### Calculated effective electron mass and band gap for crystals that contain bismuth

Below are 6 crystals that contain bismuth. For each one, the table shows the effective electron mass and band gap that come out of our WC calculations in FLEUR. We take the crystal structures as relaxed beforehand with r2SCAN, and compute everything here on top of them.

| crystal | electron mass (mₑ) | band gap (eV) |
|---|---|---|
| Ba2TaBiO6 (R-3) | 0.493 | 2.5 |
| CaMg2Bi2 (P-3m1) | 0.037 | 0.5 |
| NbFeBi (half-Heusler) | 0.337 | 0.6 |
| CuBiNF (P3m1) | 0.741 | 0.4 |
| LaAl2BiO6 (P-3m1) | 0.454 | 2.1 |
| BiCl3 (P6_3/m) | 0.722 | 2.9 |

Sorting by band gap doesn't sort the crystals by effective electron mass in any clear way.

WC tends to give band gaps that are smaller than measured. These results leave open whether every crystal in the list can be made, and some of them exist only on paper.